Calculations with PET-MAD-S 1.6+D3(BJ), carried out in UPET 0.3.1, yielded the shear modulus, elastic constant C13 and longitudinal speed of sound of the 17 crystals of three elements shown in the table.

\begin{tabular}{lrrr}
\hline
crystal & shear modulus (GPa) & C13 (GPa) & longitudinal speed of sound (km/s) \\
\hline
SnSiO4 (P-42\_1m) & 139.73 & 166.6 & 8.481 \\
TiSi4C5 (R3m) & 136.78 & 63.8 & 10.622 \\
GeSnO4 (P-42\_1m) & 115.16 & 157.8 & 7.495 \\
AlInO3 (R32) & 100.31 & 123.3 & 7.565 \\
Al2InF9 (P4/mmm) & 52.87 & 30.2 & 7.459 \\
GaInP2 (P-4m2) & 39.41 & 57.3 & 5.285 \\
GaInAs2 (P-4m2) & 32.12 & 46.8 & 4.327 \\
AlIn4As5 (R3m) & 26.87 & 35.4 & 4.258 \\
Ga2InSb3 (P3m1) & 26.05 & 23.8 & 3.827 \\
NaBiF4 (R-3m) & 23.88 & 32.0 & 3.753 \\
In5SbAs4 (I-4m2) & 23.38 & 44.9 & 3.890 \\
Ca4CI4 (I4/mmm) & 22.84 & 29.7 & 4.006 \\
SrSiAs2 (I-42d) & 21.28 & 33.6 & 4.272 \\
MgZnSe2 (P-6m2) & 20.60 & 36.3 & 4.389 \\
Hg2TeSe (R3m) & 11.64 & 32.2 & 2.740 \\
AgInTe2 (I-42d) & 10.21 & 38.8 & 3.081 \\
CsKF2 (P4/mmm) & 7.73 & 8.7 & 3.123 \\
\hline
\end{tabular}

In most cases, the shear modulus is higher where the longitudinal speed of sound is higher. An exception is formed by MgZnSe2 and Ga2InSb3: MgZnSe2 has the higher longitudinal speed of sound (4.389 km/s against 3.827 km/s), yet its shear modulus is lower (20.60 GPa against 26.05 GPa). With 139.73 GPa, the shear modulus of SnSiO4 is the highest in the table. That of CsKF2, 7.73 GPa, is the lowest.